Maximum zone-centre phonon frequency without LO shift, formation energy and bulk modulus for crystals that contain yttrium

Below are the maximum zone-centre phonon frequency without LO shift, formation energy and bulk modulus of 14 crystals that contain yttrium, each obtained from a SevenNet-0 calculation in SevenNet 0.13.0.

| crystal | max. phonon at Γ, no LO shift (cm⁻¹) | formation energy (eV/atom) | bulk modulus (GPa) |
|---|---|---|---|
| LiY3Zn2Pd2 (R-3m) | 328.4 | -0.42 | 57.9 |
| YRu2ReSi2 (Cmmm) | 357.1 | -0.57 | 185.8 |
| Y2Al2SiGe (Amm2) | 276.6 | -0.68 | 79.6 |
| YInN2 (C2/m) | 546.8 | -0.77 | 149.5 |
| Y3Ga2Ir2Sb2 (C2/m) | 206.5 | -0.80 | 82.2 |
| YAlN2 (P3m1) | 667.3 | -1.25 | 117.2 |
| Y2Si3As4O3 (P-42_1m) | 731.2 | -1.34 | 57.3 |
| LaYTi2S6 (Fm-3m) | 522.2 | -1.45 | 106.5 |
| Y4AlN5 (I4/mmm) | 758.2 | -1.48 | 161.0 |
| YScN2 (P4/mmm) | 498.2 | -1.78 | 187.5 |
| YScN2 (C2/m) | 611.6 | -1.81 | 184.3 |
| YSc2N3 (C2/m) | 654.2 | -1.84 | 192.8 |
| YSc2N3 (P-3m1) | 633.5 | -1.85 | 189.9 |
| YSc2N3 (Immm) | 546.5 | -1.85 | 199.3 |

A higher bulk modulus mostly goes with a lower formation energy in this table. YRu2ReSi2 runs against this: its bulk modulus is higher than that of Y2Si3As4O3 (185.8 GPa against 57.3 GPa), yet its formation energy is higher (-0.57 eV/atom against -1.34 eV/atom).

YRu2ReSi2 and YScN2 (P4/mmm) have nearly the same bulk modulus (185.8 GPa and 187.5 GPa) but clearly different formation energy (-0.57 eV/atom and -1.78 eV/atom). Mean formation energy: -1.83 eV/atom for the 5 crystals that contain scandium, -0.97 eV/atom for the rest.